### Values of surface energy, minimum direct gap and mean nearest-neighbour distance in films with (110) faces

The following table gives calculated surface energy, minimum direct gap and mean nearest-neighbour distance for 9 films with (110) faces. The calculations used PBE as implemented in CP2K 2026.2.

| crystal | crystal structure | film | surface energy (J/m²) | minimum direct gap (eV) | mean nearest-neighbour distance (Å) |
|---|---|---|---|---|---|
| CaO(110) | rock salt | 6.8 Å | 1.47 | 2.336 | 2.257 |
| HfO2(110) | P4_2/mnm | 10.4 Å | 1.28 | 3.080 | 2.010 |
| SiO2(110) | rutile | 6.0 Å | 0.87 | 3.959 | 1.710 |
| Ta2O5(110) | Cmmm | 11.0 Å | 0.60 | 2.822 | 1.897 |
| MgCdO2(110) | P4/mmm | 4.6 Å | 0.60 | 1.825 | 2.180 |
| ZnSe(110) | zinc blende | 12.2 Å | 0.31 | 1.604 | 2.448 |
| TiO2(110) | P4_2/mnm | 6.5 Å | 0.29 | 2.285 | 1.863 |
| TiSnS4(110) | Imma | 7.6 Å | 0.26 | 0.566 | 2.412 |
| Cs2PbCl6(110) | Fm-3m | 11.5 Å | 0.09 | 1.223 | 2.826 |

CaO(110) shows the highest surface energy in the table (1.47 J/m²), while Cs2PbCl6(110) shows the lowest surface energy (0.09 J/m²). On the whole, the minimum direct gap increases with the surface energy, though the trend admits exceptions. One departure from the trend concerns CaO(110) and SiO2(110). The surface energy is 1.47 J/m² for CaO(110) and 0.87 J/m² for SiO2(110), while the minimum direct gap is 2.336 eV and 3.959 eV respectively, so the minimum direct gap of CaO(110) is smaller. Averaged over the 6 crystals that contain oxygen, the surface energy is 0.85 J/m², compared with 0.22 J/m² for the remaining entries.